Table of crystals of two elements with elastic constant C13, elastic constant C33 and band gap

The table holds 9 crystals of two elements. It lists their elastic constant C13, elastic constant C33 and band gap. The unnamed code was used to compute these with r2SCAN+rVV10.

```
crystal,structure,C13 (GPa),C33 (GPa),band gap (eV)
ZnCl2,R-3m,9,28,4.96
PbBr2,P3m1,12,18,2.87
GaN,P-6m2,25,37,1.78
CoCl2,R-3m,10,30,1.51
In2S3,R-3c,58,123,1.08
WTe2,P6_3/mmc,11,44,0.97
TiAl,P4/mmm,89,187,0.00
Bi5Sb3,R3m,24,39,0.00
TaB2,P6_3/mmc,144,666,0.00
```

The elastic constant C33 mostly falls as the band gap grows. A few crystals may break this pattern. In2S3 and Bi5Sb3 go against this tendency. In2S3 has the larger band gap, 1.08 eV against 0.00 eV. Yet its elastic constant C33 is higher, 123 GPa against 39 GPa.